Calculated minimum optical phonon frequency and Young's modulus of crystals of space group P-3m1

Below you will find 10 crystals of space group P-3m1, each with its minimum optical phonon frequency and Young's modulus. These numbers were calculated, not measured: the method is r2SCAN, and the program is VASP.

| crystal | min. optical phonon at Γ (cm⁻¹) | Young's modulus (GPa) |
|---|---|---|
| Sn3SeS2 | −63 | 80.2 |
| Rb2PtC2 | 38 | 46.5 |
| KTlCl2 | 42 | 21.0 |
| K2PtC2 | 57 | 50.8 |
| Mg3Sb2 | 77 | 50.7 |
| SrSi2Ge2 | 109 | 81.0 |
| Mg3As2 | 113 | 69.1 |
| CaMg2As2 | 115 | 98.4 |
| Sc2AlN3 | 186 | 386.9 |
| CaMg2N2 | 191 | 201.0 |

There is a tendency here: a higher Young's modulus usually goes along with a higher minimum optical phonon frequency. Sn3SeS2 and Mg3Sb2 go against this. With 80.2 GPa, Sn3SeS2 has the higher Young's modulus (for Mg3Sb2 it is 50.7 GPa), but the minimum optical phonon frequency of Sn3SeS2, −63 cm⁻¹, is lower than that of Mg3Sb2, 77 cm⁻¹.

Here is how to read a negative phonon frequency in this table: it is an imaginary frequency written with a minus sign. A structure with such a frequency is not stable in this form.